Crystals of space group I-4m2 that contain antimony compared by mean nearest-neighbour distance, formation energy and density

Here you will find 11 crystals of space group I-4m2 that contain antimony, each with its mean nearest-neighbour distance, formation energy and density as calculated in VASP at the PBE level.

| crystal | mean nearest-neighbour distance (Å) | formation energy (eV/atom) | density (g/cm³) |
|---|---|---|---|
| AlGa2SbN2 | 2.1307 | -0.36 | 5.33 |
| Ga3Sb2P5 | 2.4759 | -0.05 | 4.22 |
| Al2GaSbAs2 | 2.5341 | -0.30 | 4.25 |
| ScSnSbS4 | 2.6543 | -0.77 | 4.11 |
| Al5BiSb4 | 2.7102 | -0.12 | 4.48 |
| BaNiCuSb2 | 2.8118 | -0.47 | 7.01 |
| In5BiSb4 | 2.8860 | -0.10 | 5.67 |
| Ba2MnReSb4 | 3.0015 | -0.33 | 7.08 |
| GeBiSbTe4 | 3.0489 | -0.03 | 6.54 |
| PbSb2Te4 | 3.0708 | -0.09 | 6.43 |
| SnSb2Te4 | 3.0768 | -0.08 | 6.03 |

A larger mean nearest-neighbour distance tends to come with a higher density in this table. It does not hold for ScSnSbS4 and AlGa2SbN2. Here the crystal with the larger mean nearest-neighbour distance, ScSnSbS4 (2.6543 Å against 2.1307 Å), is also the one whose density is lower (4.11 g/cm³ against 5.33 g/cm³). The highest density belongs to Ba2MnReSb4, and the lowest to ScSnSbS4. Averaged over the 3 crystals that contain gallium, the density is 4.60 g/cm³. For the rest it is 5.92 g/cm³.